**Table of c-axis thermal expansion coefficient at 300 K and Debye temperature for crystals of space group R3m that contain nitrogen**

The table below lists the c-axis thermal expansion coefficient at 300 K and Debye temperature of 9 crystals of space group R3m that contain nitrogen, which we calculate with PBEsol in Quantum ESPRESSO.

```
crystal  c-axis thermal expansion coefficient at 300 K (×10⁻⁶/K)  elastic Debye temperature (K)
ZnGeN2                                                      5.20                         535.27
AlBPN                                                       2.57                         910.36
AlBAsN                                                      3.17                         704.54
GaAlN2                                                      3.55                         722.68
CdGeN2                                                      1.38                         371.20
AlBSbN                                                      5.36                         465.78
MgGeN2                                                      4.26                         581.77
AlN                                                         3.00                         917.00
GaInN2                                                      3.13                         456.63
```

The Debye temperature ranges from 371.20 K for CdGeN2 to 917.00 K for AlN. In this table, c-axis thermal expansion coefficient at 300 K and Debye temperature show no clear relation. Along AlBPN 910.36 K, AlBAsN 704.54 K, AlBSbN 465.78 K, where one element moves down its group, the Debye temperature falls step by step.